### Calculated transverse speed of sound, longitudinal speed of sound and effective electron mass for a set of crystals that contain niobium

We report transverse speed of sound, longitudinal speed of sound and effective electron mass of 9 crystals that contain niobium, all computed with PBE using Quantum ESPRESSO.

| crystal | transverse speed of sound (km/s) | longitudinal speed of sound (km/s) | electron mass (mₑ) |
|---|---|---|---|
| Cs3NbO8 (I-42m) | 1.50 | 2.9 | 2.0 |
| KNbO3 (R3m) | 2.62 | 5.6 | 0.9 |
| NaNbO3 (R3c) | 3.14 | 6.1 | 1.0 |
| NbVO5 (Pmn2_1) | 3.19 | 6.2 | 1.7 |
| Sc2TaNbO8 (P2) | 3.46 | 6.8 | 2.0 |
| Li2NbBiO6 (R-3) | 3.55 | 6.1 | 0.7 |
| Na2TaNbO6 (Fm-3m) | 4.43 | 7.8 | 0.4 |
| TaNbN2 (Imm2) | 4.61 | 7.5 | 0.5 |
| KNaNbSbO6 (F-43m) | 4.72 | 8.0 | 0.3 |

Effective electron mass and transverse speed of sound tend to move in opposite directions across the table. An exception is Sc2TaNbO8: its effective electron mass is larger than that of KNbO3 (2.0 mₑ against 0.9 mₑ), yet its transverse speed of sound is higher (3.46 km/s against 2.62 km/s). The 3 crystals that contain sodium have a mean effective electron mass of 0.6 mₑ, against 1.3 mₑ for the rest.